Crystals of space group P-6m2 that contain nitrogen: minimum optical phonon frequency, lattice parameter a and maximum zone-centre phonon frequency without LO shift

The 12 crystals of space group P-6m2 that contain nitrogen in the table below were treated with PET-OMat-S+D3(BJ) in UPET, and their calculated minimum optical phonon frequency, lattice parameter a and maximum zone-centre phonon frequency without LO shift are listed.

| crystal | min. optical phonon at Γ (cm⁻¹) | a (Å) | max. phonon at Γ, no LO shift (cm⁻¹) |
|---|---|---|---|
| Sc5GaN6 | 123.66 | 3.6639 | 674.2 |
| Al4PN3 | -413.17 | 3.3820 | 928.3 |
| Ga6PN5 | -325.41 | 3.3576 | 775.4 |
| Al6PN5 | -472.83 | 3.2982 | 1008.4 |
| GaBAsN | -159.72 | 3.2902 | 900.0 |
| GaBPN | -57.22 | 3.1980 | 972.1 |
| AlGa5N6 | -36.36 | 3.1872 | 781.9 |
| AlBPN | 47.28 | 3.1586 | 1032.3 |
| AlB2PN2 | -538.38 | 2.9903 | 1244.7 |
| B2PN | -220.66 | 2.9194 | 1333.7 |
| B4PN3 | -476.04 | 2.7241 | 1632.9 |
| B6PN5 | -580.48 | 2.6527 | 1763.8 |

Values of the minimum optical phonon frequency range from -580.48 cm⁻¹ for B6PN5 to 123.66 cm⁻¹ for Sc5GaN6. Crystals with a higher minimum optical phonon frequency generally have a lower maximum zone-centre phonon frequency without LO shift. This tendency is not without exceptions. AlBPN has a higher minimum optical phonon frequency than Ga6PN5 (47.28 cm⁻¹ against -325.41 cm⁻¹), yet its maximum zone-centre phonon frequency without LO shift is higher (1032.3 cm⁻¹ against 775.4 cm⁻¹). In the series B6PN5 -580.48 cm⁻¹, Al6PN5 -472.83 cm⁻¹, Ga6PN5 -325.41 cm⁻¹, in which a single element is replaced by the next one down its group, the minimum optical phonon frequency increases at each step. In the table, imaginary phonon frequencies are given as negative values. Their presence shows that the structure is not stable in this form. These calculations cannot establish whether every crystal considered here can actually be synthesised. Some are known only as hypothetical structures.